Platinum-doped crystals compared by change in volume per atom, density of states near the Fermi level and distance to the site's neighbours

The table lists change in volume per atom, density of states near the Fermi level and distance to the site's neighbours for 18 platinum-doped crystals, all calculated with PBE in VASP.

\begin{tabular}{lrrrrr}
\hline
crystal & crystal structure & defect & change in volume (\%) & DOS within 0.4 eV of the Fermi level (states/eV per atom) & mean distance to neighbours (Å) \\
\hline
CoNi3Si8 & Pm-3m & Pt-doped, cell of 24 atoms & 3.1 & 0.2 & 2.46 \\
Co & fcc & Pt-doped, cell of 27 atoms & 2.0 & 1.1 & 2.55 \\
LaNi2P2 & I4/mmm & Pt-doped, cell of 25 atoms & 1.8 & 0.5 & 2.44 \\
Fe & I4/mmm & Pt-doped, cell of 32 atoms & 1.7 & 1.3 & 2.56 \\
HfNi2 & cubic Laves & Pt-doped, cell of 24 atoms & 1.7 & 0.8 & 2.53 \\
SrCo2As2 & I4/mmm & Pt-doped, cell of 25 atoms & 1.6 & 0.7 & 2.50 \\
Fe3Co2Ni & P-3m1 & Pt-doped, cell of 36 atoms & 1.4 & 1.0 & 2.56 \\
NiRu & R-3m & Pt-doped, cell of 32 atoms & 1.1 & 1.5 & 2.65 \\
ScCu2 & I4/mmm & Pt-doped, cell of 27 atoms & 0.9 & 0.4 & 2.76 \\
FePd & R-3m & Pt-doped, cell of 32 atoms & 0.8 & 1.0 & 2.74 \\
Hf2CuSb3 & P-4m2 & Pt-doped, cell of 24 atoms & 0.4 & 0.5 & 2.88 \\
LaRu2 & cubic Laves & Pt-doped, cell of 24 atoms & 0.3 & 1.3 & 2.78 \\
Al4CuIr & R-3m & Pt-doped, cell of 24 atoms & 0.3 & 0.4 & 2.57 \\
LaPd2As2 & I4/mmm & Pt-doped, cell of 25 atoms & 0.2 & 0.4 & 2.56 \\
Ti3Ir & Pm-3n & Pt-doped, cell of 32 atoms & 0.2 & 1.3 & 2.82 \\
Au & hcp & Pt-doped, cell of 36 atoms & -0.4 & 0.3 & 2.92 \\
LiAg2Sn & Heusler & Pt-doped, cell of 32 atoms & -1.0 & 0.3 & 2.80 \\
In4CuAg & I422 & Pt-doped, cell of 24 atoms & -1.4 & 0.4 & 2.85 \\
\hline
\end{tabular}

Pt-doped Au shows the largest distance to the site's neighbours here (2.92 Å), Pt-doped LaNi2P2 the smallest (2.44 Å). On the whole, the crystals with a larger change in volume per atom are those with a smaller distance to the site's neighbours, with some exceptions.

Against the trend, the distance to the site's neighbours of Pt-doped ScCu2 (2.76 Å) is larger than that of Pt-doped LaPd2As2 (2.56 Å), even though the change in volume per atom of Pt-doped ScCu2 is larger, 0.9 % against 0.2 %. A mean distance to the site's neighbours of 2.52 Å belongs to the 4 crystals that contain cobalt. For the remaining crystals it is 2.70 Å.